This table gives calculated values of the minimum direct gaps for 11 crystals that contain lead, obtained with HSEsol in VASP 6.6.1. The crystal structures were relaxed beforehand with r2SCAN. The mean atomic mass is not a calculated result. It follows directly from the chemical formula.

| crystal | structure | mean atomic mass (u) | minimum direct gap (eV) |
|---|---|---|---|
| Ge4PbO9 | C2 | 45.8 | 5.3 |
| SnPbO3 | cubic perovskite | 74.8 | 4.1 |
| HfAl2PbO6 | P4/mmm | 53.6 | 4.0 |
| TiSnPb2O6 | Fm-3m | 67.7 | 3.7 |
| ZrHf2Pb3O9 | Pmm2 | 80.9 | 3.6 |
| LiPbBO4 | I-4 | 41.3 | 3.2 |
| SrTiPb2O6 | P4mm | 64.6 | 2.6 |
| Pb3Te2Se | C2/m | 159.3 | 1.0 |
| Pb2TeS | P4/mmm | 143.5 | 0.4 |
| Sn4PbTe3S2 | I4mm | 112.9 | 0.3 |
| Sn2Pb3S5 | C2/m | 101.9 | 0.3 |

Sorted by minimum direct gap, the crystals fall roughly into the reverse order by mean atomic mass. A larger minimum direct gap usually comes with a lower mean atomic mass. SnPbO3 and LiPbBO4 run against this tendency. Although the minimum direct gap of SnPbO3 is larger, 4.1 eV as against 3.2 eV, its mean atomic mass (74.8 u) is higher than that of LiPbBO4 (41.3 u). The 7 crystals that contain oxygen have a mean minimum direct gap of 3.8 eV. For the others the mean is 0.5 eV.